Calculations with LDA, carried out in GPAW, gave the minimum direct gap and effective electron mass of 9 crystals of three elements shown in the table. The geometries used here were taken from earlier relaxations with PBE. Unlike the other columns, the mean atomic mass was derived from the chemical formula rather than from the calculations.

```json
[
  {"crystal": "VCoSi (half-Heusler)", "minimum direct gap (eV)": 1.0, "electron mass (mₑ)": 0.336, "mean atomic mass (u)": 46.0},
  {"crystal": "SrSnSe2 (R-3m)", "minimum direct gap (eV)": 1.0, "electron mass (mₑ)": 0.196, "mean atomic mass (u)": 91.1},
  {"crystal": "Si3SnO8 (P-4)", "minimum direct gap (eV)": 3.9, "electron mass (mₑ)": 2.588, "mean atomic mass (u)": 27.6},
  {"crystal": "YGa5N6 (P3m1)", "minimum direct gap (eV)": 1.6, "electron mass (mₑ)": 0.168, "mean atomic mass (u)": 43.5},
  {"crystal": "AlCuS2 (I-42d)", "minimum direct gap (eV)": 1.5, "electron mass (mₑ)": 0.189, "mean atomic mass (u)": 38.7},
  {"crystal": "GaIn2P3 (C222_1)", "minimum direct gap (eV)": 0.5, "electron mass (mₑ)": 0.042, "mean atomic mass (u)": 65.4},
  {"crystal": "Si5GeC6 (P3m1)", "minimum direct gap (eV)": 3.0, "electron mass (mₑ)": 0.455, "mean atomic mass (u)": 23.8},
  {"crystal": "YInN2 (R-3m)", "minimum direct gap (eV)": 1.7, "electron mass (mₑ)": 0.174, "mean atomic mass (u)": 57.9},
  {"crystal": "Ti2Si3C5 (P3m1)", "minimum direct gap (eV)": 1.1, "electron mass (mₑ)": 0.827, "mean atomic mass (u)": 24.0}
]
```

The effective electron mass ranged from 0.042 mₑ for GaIn2P3 to 2.588 mₑ for Si3SnO8. On the whole, the mean atomic mass and the effective electron mass moved in opposite directions: crystals whose mean atomic mass was higher mostly had a smaller effective electron mass. For SrSnSe2 and YGa5N6, the relation was reversed: SrSnSe2 had the higher mean atomic mass (91.1 u, compared with 43.5 u), yet its effective electron mass (0.196 mₑ) was larger than that of YGa5N6 (0.168 mₑ). For the 4 crystals that contain silicon, the effective electron mass averaged 1.052 mₑ. The other crystals averaged 0.154 mₑ.